This table holds calculated mean nearest-neighbour distance and density of states near the Fermi level for 11 crystals that contain nickel. The method is PBE, and the program is VASP. Unlike the other columns, mean atomic mass is taken from the formula rather than calculated.

| crystal | structure | mean atomic mass (u) | mean nearest-neighbour distance (Å) | DOS within 0.2 eV of the Fermi level (states/eV per atom) |
|---|---|---|---|---|
| LaYNi2O6 | P4/mmm | 44.12 | 2.041 | 0.24 |
| Ni3IrSi4 | R3 | 60.08 | 2.386 | 0.29 |
| Al4NiAg3 | R3 | 61.28 | 2.568 | 0.31 |
| Ni2Pt2SiGe3 | Pm | 94.19 | 2.419 | 0.33 |
| NiPt2IrGe2 | P-4m2 | 131.06 | 2.441 | 0.38 |
| Ti2NiCuO6 | R3 | 31.40 | 1.921 | 0.42 |
| Al3CoNiAg | P3m1 | 51.07 | 2.490 | 0.45 |
| Ga3Ni5 | Cmmm | 62.83 | 2.472 | 0.50 |
| Ni3Sb | P6_3/mmc | 74.46 | 2.598 | 0.83 |
| Co4Ni3Mo | P-4m2 | 63.47 | 2.496 | 1.09 |
| NiPdPtRu3 | Pmm2 | 110.57 | 2.569 | 1.52 |

By and large, the crystals with the higher density of states near the Fermi level are also those with the larger mean nearest-neighbour distance. Ti2NiCuO6 and Al4NiAg3 break the pattern. The density of states near the Fermi level of Ti2NiCuO6 is higher (0.42 states/eV per atom against 0.31 states/eV per atom), but its mean nearest-neighbour distance is smaller (1.921 Å against 2.568 Å). Density of states near the Fermi level ranges from 0.24 states/eV per atom for LaYNi2O6 to 1.52 states/eV per atom for NiPdPtRu3.